**Calculated band gap, volume per atom and density of crystals of space group P-4m2**

This table holds calculated band gap, volume per atom and density for 9 crystals of space group P-4m2. The calculations used LDA as implemented in GPAW. The mean atomic mass requires no calculation beyond the formula. Expect band gaps from LDA to be smaller than measured gaps as a rule.

```
crystal	mean atomic mass (u)	band gap (eV)	volume per atom (Å³)	density (g/cm³)
AlGa3Sb4	90.4	0.40	27.798	5.400
Cd2SeS	84.0	0.62	25.314	5.508
Mg2Ag2BiSb	99.2	0.00	22.559	7.301
Mg2Cu2SnSb	69.4	0.00	18.628	6.183
Ga2SbN	68.8	0.00	18.387	6.214
Si7C	26.1	0.00	16.983	2.550
Ga2AsN	57.1	0.00	16.256	5.832
Ga2PN	46.1	0.00	15.381	4.978
GaIn3N4	58.8	0.00	14.020	6.962
```

The largest volume per atom belongs to AlGa3Sb4, at 27.798 Å³. The smallest volume per atom belongs to GaIn3N4, at 14.020 Å³. A larger volume per atom mostly goes with a higher mean atomic mass in this table.

One case against the trend: for Si7C the volume per atom is 16.983 Å³ and the mean atomic mass is 26.1 u, for GaIn3N4 the volume per atom is 14.020 Å³ and the mean atomic mass is 58.8 u. The larger volume per atom here comes with the lower mean atomic mass. Along Ga2PN 15.381 Å³, Ga2AsN 16.256 Å³, Ga2SbN 18.387 Å³, one element moves down its group and the volume per atom grows each time. The 4 crystals that contain nitrogen have a mean volume per atom of 16.011 Å³, the others one of 22.256 Å³.